Calculations with RPBE in SIESTA provide the gap between filled and empty levels and maximum atomic spin moment of the 6 point defects in crystals that contain sodium compiled below. Geometries were taken from a prior relaxation with PBEsol.

```
crystal    crystal structure                                      defect  gap between filled and empty levels (eV)  max. spin moment of an atom (μB)
Na2LiN3O6               Imm2   O vacancy (site 1 of 2), cell of 23 atoms                                      0.64                               1.3
Na4SnO4                  P-1                Sn vacancy, cell of 35 atoms                                      0.22                               1.0
NaV3O8                P2_1/m   O vacancy (site 1 of 8), cell of 47 atoms                                      0.00                               0.5
NaLiNb2O6                 R3                  Cl-doped, cell of 40 atoms                                      0.51                               0.4
NaInSe2                 R-3m                  As-doped, cell of 28 atoms                                      0.00                               0.3
Na2SO4                  Cmcm  Na vacancy (6-fold site), cell of 27 atoms                                      0.00                               0.1
```

A larger maximum atomic spin moment generally goes with a larger gap between filled and empty levels in this set. The Sn vacancy in Na4SnO4 and Cl-doped NaLiNb2O6 run counter to this trend. The maximum atomic spin moment is 1.0 μB for the Sn vacancy in Na4SnO4 and 0.4 μB for Cl-doped NaLiNb2O6, whereas the gap between filled and empty levels is 0.22 eV and 0.51 eV, so that the gap between filled and empty levels of the Sn vacancy in Na4SnO4 is smaller despite its larger maximum atomic spin moment.